Band gap and maximum atomic spin moment in a set of crystals that contain copper

We calculated the band gap and maximum atomic spin moment of 10 crystals that contain copper with rVV10, using VASP 6.6.1. The table shows the results.

```
crystal        structure  band gap (eV)  max. spin moment of an atom (μB)
CrCoCuS4            P222           0.00                             1.469
CoCu2Au            F-43m           0.00                             1.596
CuH12C4N20F2        P4nc           0.90                             0.633
NiCuH4O4             P-1           0.26                             1.623
CuH12C4I2N20        P4nc           0.32                             0.601
CuH12C4N20Cl2       P4nc           0.71                             0.617
CrCuBr4             P2/m           0.00                             2.999
HfCuGe2O5           P3m1           0.00                             0.092
Cu3GeO4               Cm           0.00                             0.367
CuF2                Pbca           0.22                             0.726
```

CrCuBr4 has the largest maximum atomic spin moment in the table, 2.999 μB, and HfCuGe2O5 has the smallest, 0.092 μB. For these crystals, knowing the maximum atomic spin moment says little about the band gap.